### Mercury-doped crystals, with calculated distance to the site's neighbours, substitution energy and change in volume per atom

Calculations with PBEsol in the unnamed plane-wave code gave the distance to the site's neighbours, substitution energy and change in volume per atom shown here. The table contains 6 mercury-doped crystals.

| crystal | crystal structure | defect | mean distance to neighbours (Å) | substitution energy (eV) | change in volume (%) |
|---|---|---|---|---|---|
| AlGa2InO6 | R3 | Hg-doped, cell of 40 atoms | 2.2269 | 8.893 | 3.00 |
| MnCo2Si | Heusler | Hg-doped, cell of 32 atoms | 2.5544 | 3.002 | 2.11 |
| In2Si2O7 | C2/m | Hg-doped, cell of 33 atoms | 2.3089 | 4.761 | 1.10 |
| Ga2S3 | Cc | Hg-doped, cell of 40 atoms | 2.5174 | 2.215 | 0.59 |
| GaAlSb2 | I-42d | Hg-doped, cell of 40 atoms | 2.7483 | 0.797 | 0.55 |
| ZnCdTe2 | P3m1 | Hg-doped, cell of 48 atoms | 2.7885 | 0.507 | 0.08 |

The change in volume per atom and the substitution energy tend to rise together. Where the change in volume per atom is larger, the substitution energy is mostly higher too. Hg-doped MnCo2Si and Hg-doped In2Si2O7 go against this tendency. Hg-doped MnCo2Si has the larger change in volume per atom of the two (2.11 % against 1.10 %). Yet its substitution energy is lower (3.002 eV against 4.761 eV). The highest substitution energy in the table belongs to Hg-doped AlGa2InO6, at 8.893 eV. The lowest belongs to Hg-doped ZnCdTe2, at 0.507 eV.

The defects carry no charge. Atoms are exchanged with the pure elements in the energy calculation.